For 12 point defects in crystals that contain selenium I calculated gap between filled and empty levels and maximum shift of a host atom with PBE+D3(BJ). The runs were done in VASP, and the results are in the table.

<table>
<tr><th>crystal</th><th>crystal structure</th><th>defect</th><th>gap between filled and empty levels (eV)</th><th>max. shift of a host atom (Å)</th></tr>
<tr><td>Ga3InSeS3</td><td>P3m1</td><td>In-on-Ga antisite (site 1 of 3), cell of 32 atoms</td><td>1.11</td><td>0.25</td></tr>
<tr><td>HfSeS</td><td>P3m1</td><td>Hf vacancy, cell of 26 atoms</td><td>1.06</td><td>1.02</td></tr>
<tr><td>W5Se4S6</td><td>Cm</td><td>S vacancy (site 5 of 6), cell of 29 atoms</td><td>0.58</td><td>0.10</td></tr>
<tr><td>Mo4Te2Se5S</td><td>Pm</td><td>S-on-Te antisite (site 1 of 2), cell of 24 atoms</td><td>0.58</td><td>0.05</td></tr>
<tr><td>Mo2TeSe2S</td><td>P3m1</td><td>Te-on-S antisite, +1.6% biaxial strain in the (0001) plane, cell of 24 atoms</td><td>0.36</td><td>0.08</td></tr>
<tr><td>Hf2Se3S</td><td>P3m1</td><td>S interstitial, −2% biaxial strain in the (0001) plane, cell of 25 atoms</td><td>0.14</td><td>1.04</td></tr>
<tr><td>GaIn5Te2Se4</td><td>P3m1</td><td>Se-on-Te antisite (site 2 of 2), cell of 36 atoms</td><td>0.12</td><td>0.09</td></tr>
<tr><td>ZrHfSe2S2</td><td>P-3m1</td><td>S interstitial, cell of 25 atoms</td><td>0.11</td><td>1.04</td></tr>
<tr><td>Sb6Te8Se</td><td>Cm</td><td>Se-on-Te antisite (site 4 of 5), cell of 30 atoms</td><td>0.08</td><td>0.06</td></tr>
<tr><td>Sb4Te5Se</td><td>P1</td><td>Sb vacancy (site 1 of 4), cell of 29 atoms</td><td>0.00</td><td>0.24</td></tr>
<tr><td>ZrSnSe2S2</td><td>Pm</td><td>Li interstitial, cell of 25 atoms</td><td>0.00</td><td>0.30</td></tr>
<tr><td>ZrHf3Se8</td><td>C2/m</td><td>Zr interstitial, cell of 25 atoms</td><td>0.00</td><td>0.12</td></tr>
</table>

In this set, maximum shift of a host atom does not follow gap between filled and empty levels in any clear way. 4 of the crystals contain hafnium. Their mean maximum shift of a host atom is 0.81 Å, compared with 0.15 Å for the rest.